**Crystals of space group Pmm2 that contain selenium: formation energy, lattice parameter a and density**

For 6 crystals of space group Pmm2 that contain selenium, the table gives formation energy, lattice parameter a and density. The values come from PBEsol calculations run in SIESTA 5.4.2. Mean atomic masses come straight from the formulas, not from the calculations.

| crystal | formation energy (eV/atom) | a (Å) | mean atomic mass (u) | density (g/cm³) |
|---|---|---|---|---|
| KGaSeO | −1.2371 | 3.334 | 50.9 | 3.796 |
| RbGaSeO | −1.2046 | 3.346 | 62.5 | 4.398 |
| KNaNb2Se6 | −0.7702 | 4.834 | 72.2 | 4.522 |
| CsGaSeO | −1.1962 | 3.411 | 74.4 | 4.924 |
| GeSnTeSe | −0.2389 | 4.198 | 99.5 | 5.873 |
| MgCdHg2Se4 | −0.5710 | 4.359 | 106.7 | 6.259 |

The lattice parameter a is largest for KNaNb2Se6 and smallest for KGaSeO, at 4.834 Å and 3.334 Å respectively. Crystals with a higher formation energy mostly have a larger lattice parameter a as well.

Compare GeSnTeSe with KNaNb2Se6. GeSnTeSe has the higher formation energy, −0.2389 eV/atom against −0.7702 eV/atom, and still its lattice parameter a of 4.198 Å is smaller than the 4.834 Å of KNaNb2Se6. In KGaSeO 3.334 Å, RbGaSeO 3.346 Å, CsGaSeO 3.411 Å, only one element changes, going down a group, and the lattice parameter a increases every time. These results say nothing about whether every crystal here can be made. Some are known only on paper.